## Band gap and density of crystals that contain caesium

Table 1 lists the band gap and density of 9 crystals that contain caesium, calculated at the r2SCAN+D3(BJ) level with VASP 6.6.1. Unlike the other columns, the mean atomic mass is obtained from the formula rather than from the calculations.

| crystal | structure | band gap (eV) | density (g/cm³) | mean atomic mass (u) |
|---|---|---|---|---|
| CsLaGe2O6 | P4/mmm | 0.176 | 7.18 | 51 |
| CsAuO | Cmcm | 1.811 | 6.42 | 115 |
| CsPbBr2Cl | P4/mmm | 2.026 | 4.51 | 107 |
| CsPbCl3 | cubic perovskite | 2.370 | 4.15 | 89 |
| CsK3H4 | Pm-3m | 2.939 | 2.10 | 32 |
| CsKGe2Br6 | Pm | 3.403 | 3.78 | 80 |
| Cs2CaH2Cl2 | P4/mmm | 4.251 | 2.90 | 54 |
| CsBr | zinc blende | 4.572 | 2.65 | 106 |
| CsCaF3 | cubic perovskite | 8.061 | 4.17 | 46 |

- Crystals with a higher density tend to have a smaller band gap.
- For CsCaF3 and CsK3H4, the trend does not hold: the density is 4.17 g/cm³ for CsCaF3 and 2.10 g/cm³ for CsK3H4, whereas the band gap is 8.061 eV and 2.939 eV, respectively, so the band gap of CsCaF3 is larger.
- Although their densities are almost equal, 4.15 g/cm³ for CsPbCl3 and 4.17 g/cm³ for CsCaF3, the band gaps differ markedly: 2.370 eV against 8.061 eV.
- Of all entries, CsLaGe2O6 has the highest density (7.18 g/cm³) and CsK3H4 the lowest (2.10 g/cm³).

Whether each of these crystals can actually be made is not established by such calculations. Some are known only on paper.